## Crystals of space group P3m1: formation energy, c-axis Drude plasma energy and product of resistivity and mean free path

Below are 6 crystals of space group P3m1. For each, the table gives formation energy, c-axis Drude plasma energy and product of resistivity and mean free path as calculated with PBEsol in GPAW.

| crystal | formation energy (eV/atom) | c-axis Drude plasma energy (eV) | resistivity × mean free path (×10⁻¹⁶ Ω m²) |
|---|---|---|---|
| TiCu | 0.093 | 2.2 | 14.32 |
| Al3NiCu | -0.433 | 5.1 | 14.26 |
| InAgAuPd | -0.083 | 6.0 | 12.79 |
| NbWC | -0.364 | 6.1 | 10.61 |
| HfWMoC3 | -0.283 | 5.1 | 8.95 |
| TiAgIrRu | 0.080 | 3.2 | 7.95 |

The c-axis Drude plasma energy mostly runs against the formation energy. A higher formation energy tends to mean a lower c-axis Drude plasma energy. InAgAuPd goes against this: its formation energy is higher than that of Al3NiCu (-0.083 eV/atom against -0.433 eV/atom), yet its c-axis Drude plasma energy is higher (6.0 eV against 5.1 eV). TiCu has the highest formation energy in the table, 0.093 eV/atom. Al3NiCu has the lowest formation energy, -0.433 eV/atom.

Some of these crystals exist only on paper. Calculations of this kind cannot tell which ones can be made.